Change in volume per atom, density of states near the Fermi level and distance to the site's neighbours of point defects in crystals that contain zirconium

The table below lists the change in volume per atom, density of states near the Fermi level and distance to the site's neighbours of 7 point defects in crystals that contain zirconium, all calculated with PBEsol in GPAW.

| crystal | crystal structure | defect | change in volume (%) | DOS within 0.4 eV of the Fermi level (states/eV per atom) | mean distance to neighbours (Å) |
|---|---|---|---|---|---|
| ZrAl3 | I4/mmm | 16.7% Zn | −0.91 | 0.309 | 2.8916 |
| ZrTi2C | P6_3/mmc | 25% P | 4.09 | 0.900 | 2.3903 |
| Zr3HfC4 | Pm-3m | W-doped, cell of 32 atoms | −1.48 | 0.202 | 2.2424 |
| Zr2CuSb3 | P-4m2 | 16.7% Si | −1.63 | 0.547 | 2.7399 |
| ZrN | NiAs type | 25% P | 11.26 | 0.442 | 2.5878 |
| ZrTiSi4 | F222 | 16.7% W | −0.61 | 0.318 | 2.7345 |
| Zr2TaC | P6_3/mmc | 25% O | −0.79 | 0.812 | 2.2703 |

The largest distance to the site's neighbours in the table belongs to ZrAl3 with 16.7% Zn (2.8916 Å), and the smallest to W-doped Zr3HfC4 (2.2424 Å). The distance to the site's neighbours does not follow the change in volume per atom in any recognisable pattern across this set. If we separate out the 3 crystals that contain carbon, their mean distance to the site's neighbours is 2.3010 Å, against 2.7385 Å for the remainder of the table.